For 13 films with (001) faces that contain oxygen, the following table gives the mean nearest-neighbour distance and surface energy as calculated with rigid-ion Morse in LAMMPS 22 Jul 2025.

```
crystal       crystal structure    film  mean nearest-neighbour distance (Å)  surface energy (J/m²)
SnO2(001)                rutile   8.0 Å                                 1.97                  2.572
ScAlO3(001)                C2/m   5.8 Å                                 1.78                  1.991
MgTi2O5(001)               Cmcm  14.8 Å                                 1.86                  1.414
Mg2ZnO3(001)             I4/mmm  19.0 Å                                 2.10                  1.100
ZrSiO4(001)              I4_1/a  13.3 Å                                 1.72                  1.734
ZrO2(001)                rutile   8.1 Å                                 2.04                  3.005
Li2O(001)                  Pnma   8.7 Å                                 1.95                  0.836
BaO(001)              rock salt  16.8 Å                                 2.75                  0.576
MgO(001)                  Pm-3n   3.8 Å                                 1.95                  1.601
Mg4ZnO5(001)               Immm  22.1 Å                                 2.09                  2.036
MgZn2O3(001)               Immm  13.5 Å                                 2.05                  1.980
SiGeO4(001)             P-42_1m   5.6 Å                                 1.65                  1.223
LiAlO2(001)            P4_12_12   7.8 Å                                 1.74                  2.009
```

Looking down the surface energy column, the largest value belongs to ZrO2(001) (3.005 J/m²) and the smallest to BaO(001) (0.576 J/m²). In this table, the mean nearest-neighbour distance and the surface energy show no clear relation to each other. ZrO2(001) and MgZn2O3(001) are almost twins in mean nearest-neighbour distance (2.04 Å and 2.05 Å) but not in surface energy, where they reach 3.005 J/m² and 1.980 J/m².